Calculated static permittivity, band gap, refractive index and volume per atom of crystals that contain sulfur

The table lists the calculated static permittivity, band gap, refractive index and volume per atom of 11 crystals that contain sulfur, obtained at the r2SCAN level with the unnamed plane-wave code.

```
crystal     structure  static relative permittivity  band gap (eV)  long-wavelength refractive index  volume per atom (Å³)
In2TeS         Pmn2_1                         15.46            1.5                               3.1                  30.1
GeSnS4            I-4                          8.31            2.6                               2.3                  26.5
AlGa3Te2S4         Cm                          8.20            2.4                               2.4                  26.0
MgCd3S4         I-42m                          8.23            2.1                               2.2                  24.7
SnS2            Fd-3m                         12.56            1.5                               2.5                  23.7
Zn2CdSe2S        P3m1                          9.44            1.7                               2.5                  23.6
LiInS2          I-42d                          7.61            2.7                               2.1                  22.8
La2HSeSF        P-6m2                         16.73            2.3                               2.5                  19.8
La4C4SO3           Cm                         17.19            2.9                               2.1                  19.2
AlCuS2           R-3m                          9.28            1.8                               2.5                  18.5
Zn2AlAgS3O         Cm                          8.98            1.6                               2.3                  18.0
```

Crystals with a higher refractive index mostly had a smaller band gap. The tendency did not hold for La2HSeSF and Zn2AlAgS3O. Although La2HSeSF had the higher refractive index, 2.5 against 2.3, its band gap was larger (2.3 eV against 1.6 eV).